### Calculated volume per atom and density for crystals of space group Pmn2_1

For 11 crystals of space group Pmn2_1, the volume per atom and density given below were obtained from r2SCAN calculations performed in VASP 6.6.1.

| crystal | volume per atom (Å³) | density (g/cm³) |
|---|---|---|
| Ga2AsBr | 28.584 | 4.274 |
| Si2Ge3Sn | 23.600 | 4.606 |
| CdAg2SnS4 | 24.580 | 4.856 |
| ZrTiSi2 | 16.225 | 4.996 |
| TiNbO4 | 11.130 | 5.092 |
| ZrTiN | 14.243 | 5.950 |
| GaBSbN | 14.838 | 6.052 |
| SiSn2C | 18.988 | 6.067 |
| CoSbS | 16.972 | 6.939 |
| Cu2HgSiO4 | 12.001 | 7.260 |
| TiWO4 | 10.858 | 7.537 |

The volume per atom ranges from 10.858 Å³ for TiWO4 to 28.584 Å³ for Ga2AsBr. A higher density generally goes with a smaller volume per atom in this set. The tendency does not hold for CoSbS relative to TiNbO4: with 6.939 g/cm³ against 5.092 g/cm³, CoSbS has the higher density, but its volume per atom of 16.972 Å³ is larger than that of TiNbO4, 11.130 Å³. The mean atomic mass is 70.9 u for CoSbS and 34.1 u for TiNbO4. This difference outweighs the larger volume per atom of CoSbS, which is why CoSbS is the denser crystal.